## Table of maximum gap near the Fermi level and distance to the site's neighbours for oxygen-doped crystals

Listed here are 10 oxygen-doped crystals with their maximum gap near the Fermi level and distance to the site's neighbours. These are calculated values, obtained with PBEsol in Quantum ESPRESSO 7.5, not measurements.

| crystal | crystal structure | defect | max. gap near the Fermi level (eV) | mean distance to neighbours (Å) |
|---|---|---|---|---|
| GaInN2 | P3m1 | O-doped, +1% biaxial strain in the (0001) plane, cell of 36 atoms | 0.227 | 2.1256 |
| AgCl | R-3m | O-doped, +2.4% biaxial strain in the (111) plane, cell of 32 atoms | 0.473 | 2.4265 |
| Hf3Ge3N8 | R3 | O-doped, cell of 28 atoms | 0.737 | 2.0456 |
| GaAl3N4 | Pm-3m | O-doped, cell of 32 atoms | 1.667 | 2.1206 |
| LaBN2 | P-1 | O-doped, cell of 24 atoms | 1.929 | 1.4093 |
| ScInN2 | R-3m | O-doped, cell of 28 atoms | 1.976 | 2.3335 |
| AlN | wurtzite | O-doped, cell of 36 atoms | 3.611 | 1.9457 |
| BN | wurtzite | O-doped, −0.75% biaxial strain in the (0001) plane, cell of 36 atoms | 4.772 | 1.6490 |
| LiCl | Immm | O-doped, +1.6% biaxial strain in the (110) plane, cell of 32 atoms | 5.286 | 2.3244 |
| CaF2 | fluorite | O-doped, cell of 24 atoms | 5.911 | 2.3631 |

The largest maximum gap near the Fermi level in the table belongs to O-doped CaF2 (5.911 eV). The smallest maximum gap near the Fermi level belongs to O-doped GaInN2 (0.227 eV). Sorting the table by the maximum gap near the Fermi level leaves the distance to the site's neighbours without any clear pattern.